### Band gaps: results for crystals with the antifluorite structure

The table below lists band gaps for 10 crystals with the antifluorite structure, calculated with PW91 in PySCF. Crystal structures were relaxed beforehand with PBEsol. Mean atomic mass comes directly from the chemical formula, not from the calculations.

```
crystal  band gap (eV)  mean atomic mass (u)
In2Au              0.0                   142
K2Pt               1.4                    91
Na2Te              2.0                    58
Na2O               2.0                    21
Na2Se              2.1                    42
K2Te               2.2                    69
K2Se               2.3                    52
Na2S               2.5                    26
K2S                2.5                    37
Li2O               5.3                    10
```

Band gap is largest for Li2O (5.3 eV) and smallest for In2Au (0.0 eV). The table shows a tendency for mean atomic mass to be lower where band gap is larger. The tendency does not hold for K2Se and Na2O. With band gap values of 2.3 eV and 2.0 eV, the mean atomic mass of K2Se is higher: 52 u against 21 u. Band gaps from PW91 are typically underestimated relative to measurement.